### Calculated formation energy, volume per atom and density of crystals that contain zirconium

Values: formation energy, volume per atom and density of 10 crystals that contain zirconium, obtained from PBE calculations run in VASP. The mean atomic mass is not a calculated result but follows from the formula.

```
crystal             formation energy (eV/atom)  mean atomic mass (u)  volume per atom (Å³)  density (g/cm³)
ZrSi4Ge2C3 (P3m1)                         0.05                 38.49                  14.4            4.426
Sr2ZrSnO6 (P4/m)                         -2.77                 48.12                  14.0            5.698
Zr10Al3Sb3 (P-62m)                       -0.58                 84.90                  21.8            6.474
ZrVCo2Si2 (Pmn2_1)                       -0.69                 52.70                  13.5            6.502
Zr2TiN3 (C2/m)                           -1.71                 45.39                  11.3            6.651
ZrHfO4 (P-4m2)                           -3.47                 55.62                  11.4            8.113
Zr3HfRu2N6 (P-3m1)                       -0.74                 61.53                  12.0            8.542
ZrHfTa2O8 (P-4m2)                        -2.87                 63.30                  11.0            9.521
Zr2TaN3 (P-3m1)                          -1.48                 67.57                  11.6            9.644
Zr3HfW2N6 (P-3m1)                        -0.95                 75.32                  11.6           10.816
```

The density mostly falls as the volume per atom rises: a larger volume per atom tends to come with a lower density. Zr2TaN3 goes against this: its volume per atom is larger than that of Zr2TiN3 (11.6 Å³ against 11.3 Å³), yet its density is higher (9.644 g/cm³ against 6.651 g/cm³). Although Zr2TaN3 has the larger volume per atom, its mean atomic mass of 67.57 u, against 45.39 u for Zr2TiN3, makes it the denser of the two.